For 6 crystals with the zinc-blende structure the table gives density and Debye temperature. The numbers were calculated with PBE+rVV10L, run in VASP 6.6.1.

| crystal | density (g/cm³) | elastic Debye temperature (K) |
|---|---|---|
| GaAs | 5.127 | 324.1 |
| InSb | 5.482 | 188.6 |
| GaP | 4.056 | 427.4 |
| GaN | 5.964 | 605.5 |
| GaSb | 5.383 | 244.3 |
| InAs | 5.400 | 230.8 |

GaN has the highest density in the table, 5.964 g/cm³, while GaP has the lowest, 4.056 g/cm³. Knowing the density here tells you little about the Debye temperature. Down one group, GaN 5.964 g/cm³, GaP 4.056 g/cm³, GaAs 5.127 g/cm³, GaSb 5.383 g/cm³, the density goes up at some steps and down at others.